**Calculated electron affinity, minimum direct gap and ionisation energy across films with (001) faces**

This table gathers 8 films with (001) faces and gives the electron affinity, minimum direct gap and ionisation energy of each, as HSE06@PBE predicts them in GPAW 26.7.0. All calculations start from crystal structures that PBEsol has already relaxed.

| crystal | crystal structure | film | electron affinity (eV) | minimum direct gap (eV) | ionisation energy (eV) |
|---|---|---|---|---|---|
| Rb2CaH4(001) | I4/mmm | 21.9 Å | 0.6 | 4.3 | 4.79 |
| LiF(001) | rock salt | 4.0 Å | 0.8 | 8.8 | 9.46 |
| LiCl(001) | rock salt | 10.2 Å | 0.9 | 7.2 | 8.04 |
| HfO2(001) | P4_2/mnm | 4.8 Å | 1.9 | 4.1 | 5.96 |
| SiGeN2O(001) | P2_1 | 19.3 Å | 3.2 | 4.5 | 7.47 |
| SnS2(001) | Fd-3m | 5.2 Å | 4.3 | 2.3 | 6.60 |
| TaAgS3(001) | Pnma | 12.3 Å | 4.9 | 1.4 | 6.28 |
| SnSO(001) | P2_13 | 11.5 Å | 5.0 | 2.1 | 7.00 |

LiF(001) has the largest minimum direct gap in the table, 8.8 eV, while TaAgS3(001) has the smallest, 1.4 eV. Sort the crystals by electron affinity, and their minimum direct gaps mostly run the other way. The trend does not hold for LiCl(001) and Rb2CaH4(001). The electron affinity of LiCl(001) (0.9 eV) exceeds that of Rb2CaH4(001) (0.6 eV), while the minimum direct gap of LiCl(001) (7.2 eV) is larger than the 4.3 eV of Rb2CaH4(001). Among the crystals, 3 contain sulfur. Their mean minimum direct gap is 1.9 eV, against 5.8 eV for all the others.